Calculated values, PBEsol in VASP: maximum atomic spin moment and mean nearest-neighbour distance for 7 crystals that contain samarium, one row per crystal.

```
crystal	max. spin moment of an atom (μB)	mean nearest-neighbour distance (Å)
SmAsO4 (I4_1/a)	4.96	1.8345
Sm2SbO2 (I4/mmm)	5.12	2.5070
SmAl3Co2 (P6/mmm)	5.39	2.5550
SmFe2Pb2 (I4/mmm)	5.47	2.7700
SmAsSe (P4/nmm)	5.20	2.8533
SmPTe (P4/nmm)	5.22	2.9406
LaSm (CsCl type)	5.63	3.5274
```

Crystals with a larger maximum atomic spin moment mostly have a larger mean nearest-neighbour distance as well, though not in every case. I note SmAl3Co2 as an exception. Against SmAsSe, it has the larger maximum atomic spin moment (5.39 μB against 5.20 μB), while its mean nearest-neighbour distance is smaller (2.5550 Å against 2.8533 Å). SmFe2Pb2 and SmPTe likewise do not fit. I get a larger maximum atomic spin moment for SmFe2Pb2 (5.47 μB) than for SmPTe (5.22 μB), and still the mean nearest-neighbour distance of SmFe2Pb2 (2.7700 Å) is smaller than that of SmPTe (2.9406 Å).